We now look at 9 crystals that contain phosphorus. Their formation energy, volume per atom and longitudinal speed of sound, as given below, come from PBE calculations carried out in GPAW 26.7.0.

```
crystal,formation energy (eV/atom),volume per atom (Å³),longitudinal speed of sound (km/s)
TiFeP (half-Heusler),-0.6914,13.8,6.754
Ga3BP4 (P-43m),-0.2735,18.6,6.731
NbP (I4_1md),-1.0468,16.0,7.140
Sc2PI3 (P4/mmm),-0.9415,30.3,4.220
GaB3P4 (P-43m),-0.1866,14.0,9.025
YScP2O8 (I-4m2),-2.8986,11.6,7.627
Al2AsP (P3m1),-0.5475,22.2,6.600
Al3InP4 (P-43m),-0.5309,22.1,6.665
TaNbP2 (Pc),-1.0069,15.9,6.354
```

Crystals with a higher longitudinal speed of sound mostly have a smaller volume per atom, although this is a tendency rather than a strict rule. Compare Ga3BP4 with TaNbP2. Although the longitudinal speed of sound of Ga3BP4 (6.731 km/s) is higher than that of TaNbP2 (6.354 km/s), the volume per atom of Ga3BP4 (18.6 Å³) is larger than that of TaNbP2 (15.9 Å³).